Elastic constant C12, shear modulus, transverse speed of sound and refractive index across crystals that contain chlorine

For 9 crystals that contain chlorine, elastic constant C12, shear modulus, transverse speed of sound and refractive index were calculated with PBE in VASP and are tabulated below.

| crystal | C12 (GPa) | shear modulus (GPa) | transverse speed of sound (km/s) | long-wavelength refractive index |
|---|---|---|---|---|
| ZnGeCl6 (R-3) | 13.1 | 14.1 | 2.10 | 2.18 |
| CsCaCl3 (cubic perovskite) | 10.6 | 13.4 | 2.18 | 1.64 |
| NaLiBrCl (R3m) | 19.8 | 11.3 | 2.03 | 1.70 |
| Cs2AgAsCl6 (Fm-3m) | 20.4 | 9.3 | 1.58 | 2.17 |
| RbCl (CsCl type) | 5.3 | 8.5 | 1.65 | 1.61 |
| Cs2NaLaCl6 (Fm-3m) | 8.9 | 8.4 | 1.66 | 1.63 |
| RbCl (rock salt) | 5.4 | 7.7 | 1.70 | 1.51 |
| TlCl (rock salt) | 9.0 | 7.0 | 1.10 | 2.01 |
| CsKSnCl6 (F-43m) | 7.6 | 4.1 | 1.18 | 1.66 |

Refractive index and elastic constant C12 tend to increase together across the table. An exception is ZnGeCl6: its refractive index is higher than that of NaLiBrCl (2.18 against 1.70), yet its elastic constant C12 is lower (13.1 GPa against 19.8 GPa).